### The formation energy and density of states near the Fermi level of crystals that contain sulfur

Using PBE+D3(BJ) calculations run in VASP 6.6.1, the formation energy and density of states near the Fermi level were determined for 16 crystals that contain sulfur. The results are shown below. Unlike the other columns, the mean atomic mass does not come from the calculations. It is fixed by the formula of each crystal.

```
crystal    structure  formation energy (eV/atom)  DOS within 0.2 eV of the Fermi level (states/eV per atom)  mean atomic mass (u)
Sn2CS2        I4/mmm                        0.39                                                       0.28                    63
SnTeS          P-6m2                       -0.10                                                       0.43                    93
GaCuSeS         P3m1                       -0.20                                                       0.51                    61
NbSbS4            Cm                       -0.59                                                       0.24                    57
ReWS4             Cm                       -0.66                                                       0.43                    83
TaPtSeS3          Pm                       -0.67                                                       0.56                    92
TiSnSe3S          Pm                       -0.73                                                       0.27                    73
HfWTeS3         P3m1                       -0.83                                                       0.39                    98
NbW2Se3S3         Cm                       -0.84                                                       0.35                    88
LuVS6             Pm                       -0.99                                                       0.28                    52
NbWMoS6           P1                       -1.04                                                       0.36                    63
Nb3Se2S4          P1                       -1.06                                                       0.86                    63
HfTaSe3S          Cm                       -1.13                                                       0.34                   105
TaNbS4          P2/m                       -1.15                                                       0.51                    67
TaNbS4            Cm                       -1.17                                                       0.75                    67
HfTaSe2S2       P2/m                       -1.22                                                       0.34                    97
```

Here the formation energy varies without any evident dependence on the density of states near the Fermi level. The two ends of the range in density of states near the Fermi level are marked by Nb3Se2S4, with 0.86 states/eV per atom, and by NbSbS4, with 0.24 states/eV per atom.